# Table of lattice parameter a and transverse speed of sound for crystals with the rock-salt structure

The table lists the lattice parameter a and transverse speed of sound of 10 crystals with the rock-salt structure, as calculated with CHGNet 0.3.0 in the chgnet package.

| crystal | a (Å) | transverse speed of sound (km/s) |
|---|---|---|
| GaAs | 5.4342 | 1.2 |
| TiN | 4.2476 | 3.7 |
| YAs | 5.8288 | 1.6 |
| LaAs | 6.1414 | 1.4 |
| TaC | 4.4847 | 2.0 |
| ZrN | 4.6147 | 2.6 |
| HgS | 5.5822 | 0.8 |
| AlN | 4.0650 | 5.8 |
| HfN | 4.5324 | 1.8 |
| InN | 4.7263 | 2.1 |

Of all crystals listed, AlN has the highest transverse speed of sound (5.8 km/s), while HgS has the lowest (0.8 km/s). Crystals with a larger lattice parameter a tend to have a lower transverse speed of sound. One exception concerns YAs and GaAs. The lattice parameter a is larger for YAs (5.8288 Å) than for GaAs (5.4342 Å), while the transverse speed of sound of YAs, at 1.6 km/s, is higher than that of GaAs, at 1.2 km/s.